I ran PBE calculations in GPAW for 7 crystals that contain arsenic, and the table gives the density and mean nearest-neighbour distance that came out of them.

```
crystal      structure  density (g/cm³)  mean nearest-neighbour distance (Å)
CuAs2             Pnnm             6.40                                 2.47
AlGa3Bi2As2         Pm             5.88                                 2.57
YAsO4         I4_1/amd             4.67                                 1.82
Ga3AlAs4            Pm             4.66                                 2.49
Cu4SnAs10          R3m             5.38                                 2.41
AlPtIrAs        Pmn2_1            12.56                                 2.53
BaGa2As2        P2_1/c             5.27                                 2.70
```

The mean nearest-neighbour distance ranges from 1.82 Å for YAsO4 to 2.70 Å for BaGa2As2. As far as this table goes, the density does not follow the mean nearest-neighbour distance in any recognisable way.